# Density and volume per atom across crystals that contain silicon

For 16 crystals that contain silicon I calculated the density and volume per atom with PBE, using VASP, and collected the results in the table below. Keep in mind that the mean atomic mass comes from the formula, not from the calculations.

| crystal | structure | density (g/cm³) | volume per atom (Å³) | mean atomic mass (u) |
|---|---|---|---|---|
| TaSiO4 | F-43m | 7.6 | 9.99 | 46 |
| HfSi3 | Cu3Au type | 7.0 | 15.66 | 66 |
| Ni2Si | P4mm | 6.6 | 12.12 | 48 |
| HfSiO4 | I-4m2 | 6.5 | 11.52 | 45 |
| HfSi | zinc blende | 6.2 | 27.73 | 103 |
| SiTe5 | P4/mmm | 5.4 | 34.10 | 111 |
| TiSiTe3 | cubic perovskite | 5.1 | 30.05 | 92 |
| V2SiN2 | P-6m2 | 4.7 | 11.28 | 32 |
| PrBe3Si | I4mm | 4.4 | 14.70 | 39 |
| Si4PI | F-43m | 4.1 | 18.32 | 45 |
| ZrSi2 | P4/mmm | 4.0 | 20.19 | 49 |
| SiO2 | Immm | 3.6 | 9.25 | 20 |
| Si5Ge | P3m1 | 2.8 | 20.93 | 36 |
| Si4F | Im-3m | 2.6 | 16.55 | 26 |
| SiC | Pm-3n | 2.6 | 12.83 | 20 |
| Si2Cl | antifluorite | 2.4 | 21.03 | 31 |

- The highest density in the table belongs to TaSiO4 (7.6 g/cm³). The lowest belongs to Si2Cl (2.4 g/cm³).
- Looking down the columns, crystals with a higher mean atomic mass usually also show a higher density.
- SiTe5 and TaSiO4 go against the trend. The mean atomic mass is higher for SiTe5 (111 u versus 46 u), but the density of SiTe5 (5.4 g/cm³) is lower than that of TaSiO4 (7.6 g/cm³).
- Compared with TaSiO4, the crystal SiTe5 has heavier atoms but also more volume per atom, 34.10 Å³ against 9.99 Å³. Since density is mean atomic mass over volume per atom, the larger volume makes SiTe5 the less dense one.
- Averaged over the 3 crystals that contain hafnium, the density comes to 6.6 g/cm³, compared with 4.3 g/cm³ for the remaining ones.